**Calculated net spin moment per atom and formation energy for a set of crystals that contain gallium**

For 9 crystals that contain gallium, the net spin moment per atom and formation energy given below were computed with VASP at the PBEsol level.

\begin{tabular}{lrr}
\hline
crystal & net moment per atom (μB) & formation energy (eV/atom) \\
\hline
V3Ga3As8 (P-6) & 0.058 & 0.1268 \\
Ga6FeMo (C2/m) & 0.270 & -0.0504 \\
CeGa3Pt (I-4m2) & 0.084 & -0.6848 \\
GaFe3C (Pm-3m) & 0.614 & -0.1448 \\
MnGa2SiO6 (P-6m2) & 0.440 & -1.8299 \\
LiGa4Fe6 (R-3m) & 1.036 & -0.1890 \\
CeGa2Ir2 (I4/mmm) & 0.123 & -0.6496 \\
Li2TaVGa2S8 (C2/m) & 0.142 & -0.9047 \\
LaMn4Ga8 (I4/mmm) & 0.690 & -0.2770 \\
\hline
\end{tabular}

The net spin moment per atom ranges from 0.058 μB for V3Ga3As8 to 1.036 μB for LiGa4Fe6. No consistent trend connects the net spin moment per atom with the formation energy in the present data. The mean net spin moment per atom is 0.640 μB for the 3 crystals that contain iron and 0.256 μB for all others.